This table collects the band gap and mean nearest-neighbour distance of 12 films that contain aluminium. Each value was calculated in VASP with PBE.

| crystal | crystal structure | film | band gap (eV) | mean nearest-neighbour distance (Å) |
|---|---|---|---|---|
| AlN(11-20) | wurtzite | 6.3 Å | 2.763 | 1.8284 |
| AlInCdO4(11-20) | R3m | 5.0 Å | 0.871 | 1.9580 |
| AlCoNi(110) | half-Heusler | 3.9 Å | 0.000 | 2.3283 |
| Al2SbP(010) | Cm | 8.3 Å | 1.020 | 2.4374 |
| Ti2Al3Co5(110) | – | 10 Å, Ti at the surface | 0.000 | 2.4500 |
| Al2NiAg(11-20) | R3m | 5.7 Å | 0.000 | 2.5112 |
| Al2CuAg(11-20) | R3m | 5.8 Å | 0.000 | 2.5636 |
| ZrAlNi(10-10) | P-62m | 17.9 Å | 0.000 | 2.5677 |
| AlPt(110) | P4/mmm | 9.1 Å | 0.000 | 2.6153 |
| CaAl2InAs(11-20) | P3m1 | 6.6 Å | 0.000 | 2.7337 |
| Al9InCd2(0001) | – | 8 Å, Cd at the surface | 0.000 | 2.9149 |
| Ba4Al2SbP(010) | – | 10 Å, P at the surface | 0.000 | 3.0391 |

The mean nearest-neighbour distance and the band gap tend to move in opposite directions: where the mean nearest-neighbour distance is larger, the band gap is mostly smaller. One counterexample is Al2SbP(010), whose mean nearest-neighbour distance of 2.4374 Å is larger than that of AlInCdO4(11-20) (1.9580 Å). Its band gap of 1.020 eV is nevertheless larger than the 0.871 eV found for AlInCdO4(11-20). Among these crystals, Ba4Al2SbP(010) has the largest mean nearest-neighbour distance, at 3.0391 Å, and AlN(11-20) the smallest, at 1.8284 Å.